## Density and mean nearest-neighbour distance for a set of crystals that contain phosphorus

For 11 crystals that contain phosphorus, the table gives the density and mean nearest-neighbour distance as calculated with PBE. The calculations were run in VASP. The mean atomic mass needs no calculation of this kind, since it follows from the formula of each crystal.

```
crystal      structure  density (g/cm³)  mean nearest-neighbour distance (Å)  mean atomic mass (u)
GaIn3Sb3P         Pmm2              5.2                                 2.72                   101
Ba2Pd4Ge3P        P4mm              7.4                                 2.76                    95
GaIn3As3P         Amm2              5.1                                 2.54                    84
La4PN3           Pm-3m              6.2                                 2.77                    79
Ga4Sb4As3P5         Cm              4.7                                 2.49                    72
Al5Sb4P            R3m              3.8                                 2.60                    65
Al2TlP3          I-4m2              4.2                                 2.43                    59
Al2In4P3N3          Cm              4.8                                 2.14                    54
Ga4AsP2N            Pm              4.7                                 2.20                    54
Ga4P3N           P-43m              4.4                                 2.19                    48
Al3Ga2SbP4          Cm              3.4                                 2.41                    47
```

Looking down the columns, the crystals with the higher mean atomic mass usually also have the larger mean nearest-neighbour distance. This does not hold for Al2In4P3N3 and Al3Ga2SbP4. Although Al2In4P3N3 has a higher mean atomic mass, 54 u against 47 u, its mean nearest-neighbour distance of 2.14 Å is smaller than the 2.41 Å of Al3Ga2SbP4. A further case is GaIn3Sb3P compared with La4PN3. Their mean atomic mass values are 101 u and 79 u, so the higher mean atomic mass belongs to GaIn3Sb3P, while their mean nearest-neighbour distance values are 2.72 Å and 2.77 Å, which means the mean nearest-neighbour distance of GaIn3Sb3P is smaller. The smallest mean nearest-neighbour distance belongs to Al2In4P3N3, at 2.14 Å. The largest belongs to La4PN3, at 2.77 Å.

One limitation is that calculations of this kind can't tell whether all these crystals can be made. Some of them have only been described on paper.